Films with (0001) faces: electron affinity, minimum direct gap and ionisation energy

The following table gives calculated values of electron affinity, minimum direct gap and ionisation energy for 6 films with (0001) faces. All calculations used PBE+D3 and were run in GPAW. Before the calculations, each structure was relaxed using PBE.

| crystal | crystal structure | film | electron affinity (eV) | minimum direct gap (eV) | ionisation energy (eV) |
|---|---|---|---|---|---|
| K3P(0001) | P6_3/mmc | 15.2 Å | 1.9 | 0.3 | 2.107 |
| Ge15As2N18(0001) | – | 8 Å, As at the surface | 4.5 | 0.9 | 5.322 |
| In2O3(0001) | R-3c | 9.8 Å | 5.1 | 1.3 | 6.422 |
| Si3N4(0001) | P6_3/m | 5.9 Å | 3.7 | 2.2 | 5.928 |
| AlGaO3(0001) | R-3 | 17.9 Å | 3.1 | 3.5 | 6.624 |
| Al2O3(0001) | R-3c | 8.7 Å | 1.8 | 4.7 | 6.529 |

The highest ionisation energy in the table belongs to AlGaO3(0001), with 6.624 eV. The lowest belongs to K3P(0001), with 2.107 eV. The ionisation energy and the minimum direct gap tend to rise together: where the ionisation energy is higher, the minimum direct gap is usually larger too. Compare In2O3(0001) and Si3N4(0001): the ionisation energy is 6.422 eV for In2O3(0001) and 5.928 eV for Si3N4(0001), so In2O3(0001) has the higher ionisation energy. Its minimum direct gap, however, is smaller: 1.3 eV against 2.2 eV.